The table lists density and volume per atom for 7 crystals of space group R-3c that contain fluorine, calculated with PBE in the unnamed plane-wave code. Mean atomic masses come from the chemical formulas, not from the calculations.

\begin{tabular}{lrrr}
\hline
crystal & density (g/cm³) & volume per atom (Å³) & mean atomic mass (u) \\
\hline
Ta3F2 & 12.6 & 15.35 & 116 \\
Na3SF & 2.2 & 17.96 & 24 \\
Sn2F3 & 5.4 & 18.12 & 59 \\
Cd3F2 & 6.3 & 19.90 & 75 \\
Bi2F3 & 7.8 & 20.27 & 95 \\
Cd3F & 7.1 & 20.89 & 89 \\
Ba2F3 & 4.5 & 24.75 & 66 \\
\hline
\end{tabular}

No consistent trend links density and volume per atom in these data. Mean atomic mass in u divided by volume per atom in Å³ gives the density once multiplied by 1.6605, which yields g/cm³.

PBE usually gives volumes slightly larger than measured, and so densities slightly too low.